**Calculated densities of states near the Fermi level for crystals that contain copper**

r2SCAN calculations in VASP gave the densities of states near the Fermi level listed here for 11 crystals that contain copper. The structures used here came from an earlier relaxation with PBE. The mean atomic mass was derived from the formula alone.

| crystal | structure | DOS within 0.2 eV of the Fermi level (states/eV per atom) | mean atomic mass (u) |
|---|---|---|---|
| Ga3CoCu | P3m1 | 0.27 | 66.3 |
| Hf2Cu | cubic Laves | 0.82 | 140.2 |
| CuRh | R-3m | 1.33 | 83.2 |
| Cu2AgSn | F-43m | 0.22 | 88.4 |
| Al4NiCu2Pt | Pmmm | 0.23 | 61.1 |
| AlCu | P-1 | 0.21 | 45.3 |
| CuAs2 | Pnnm | 0.42 | 71.1 |
| Ni2Cu3Ag3 | P-6m2 | 0.48 | 79.0 |
| In3Cu4Sn | Pmm2 | 0.32 | 89.7 |
| GaNiCuPt | F-43m | 0.52 | 96.8 |
| AlInCoCu | P4mm | 0.28 | 66.1 |

In most pairs of crystals, the one with the higher density of states near the Fermi level also had the higher mean atomic mass. The comparison of CuAs2 with Cu2AgSn ran the other way. With 0.42 states/eV per atom against 0.22 states/eV per atom, CuAs2 had the higher density of states near the Fermi level, yet its mean atomic mass of 71.1 u was lower than the 88.4 u of Cu2AgSn. CuRh and In3Cu4Sn were a further exception: CuRh had the higher density of states near the Fermi level (1.33 states/eV per atom against 0.32 states/eV per atom), yet its mean atomic mass was lower than that of In3Cu4Sn (83.2 u against 89.7 u).